Here are 11 crystals of three elements, and for each one we've got the shear modulus and transverse speed of sound, computed with MACE-MPA-0 using MACE.

```
crystal   structure  shear modulus (GPa)  transverse speed of sound (km/s)
MgHgS2        P-4m2                   17                             1.899
MnZnTe2        C2/m                   24                             1.924
Li4IBr3       Pm-3m                   14                             1.956
Zn3WN4       Pmc2_1                   38                             2.342
Co2PdPt        Pmmm                   99                             2.767
InMo4S8       F-43m                   44                             2.941
Ga2Ge2O7       C2/c                   48                             3.184
ZrNbN2       P4/mmm                   95                             3.535
Na2TiO3        Immm                   77                             4.652
Mg3ZnO4        Cmmm                   96                             4.726
TiCrC2         R-3m                  168                             5.389
```

- There's a general trend here: the higher the shear modulus, the higher the transverse speed of sound, more or less.
- Co2PdPt and Na2TiO3 don't follow the trend. The shear modulus of Co2PdPt is 99 GPa, that of Na2TiO3 77 GPa, yet Co2PdPt has the lower transverse speed of sound: 2.767 km/s against 4.652 km/s.
- The 3 crystals that contain oxygen have a mean transverse speed of sound of 4.187 km/s, the rest 2.844 km/s.
- Of all the crystals listed, TiCrC2 comes out with the highest transverse speed of sound, 5.389 km/s, while MgHgS2 has the lowest, 1.899 km/s.